### Calculated change in volume per atom and distance to the site's neighbours of point defects in crystals that contain carbon

For 14 point defects in crystals that contain carbon, the change in volume per atom and distance to the site's neighbours were calculated with SevenNet-l3i5 using SevenNet 0.13.0, and the results are gathered in the following table.

| crystal | crystal structure | defect | change in volume (%) | mean distance to neighbours (Å) |
|---|---|---|---|---|
| In2CS | R3m | Ge-doped, cell of 28 atoms | -1.40 | 1.950 |
| ZrC | P6_3/mmc | B-doped, cell of 32 atoms | 0.94 | 2.351 |
| ZrTaCN | R3m | 25% Nb, +4.5% biaxial strain in the (0001) plane | 0.22 | 2.308 |
| HfNbCN | R3m | O-doped, cell of 28 atoms | 0.71 | 2.382 |
| Hf2SnC | P6_3/mmc | 25% Pb | 0.86 | 3.252 |
| Ti2CN | R-3m | B-doped, cell of 28 atoms | 0.90 | 2.184 |
| HfSiC2 | P3m1 | La-doped, cell of 48 atoms | 1.83 | 2.392 |
| TaSi5C6 | P3m1 | Ga-doped, cell of 48 atoms | 0.95 | 2.027 |
| Ca2Y2As2C | P-6m2 | 25% Se | -0.05 | 3.020 |
| Zr4C3N | R-3m | O-doped, cell of 32 atoms | -0.04 | 2.406 |
| Ti2W2SiC3 | P-3m1 | 8.33% Nb | 0.30 | 2.245 |
| ZnCO3 | R-3c | Sb-doped, cell of 40 atoms | 4.93 | 2.298 |
| SiC | P3m1 | P-doped, cell of 40 atoms | 2.88 | 2.176 |
| ZrHfCN | R3m | 6.25% Pb | 0.97 | 2.460 |

No clear relation between the change in volume per atom and the distance to the site's neighbours emerges from these results. The 4 crystals that contain hafnium have a mean distance to the site's neighbours of 2.622 Å, while the remaining ones have a mean of 2.296 Å.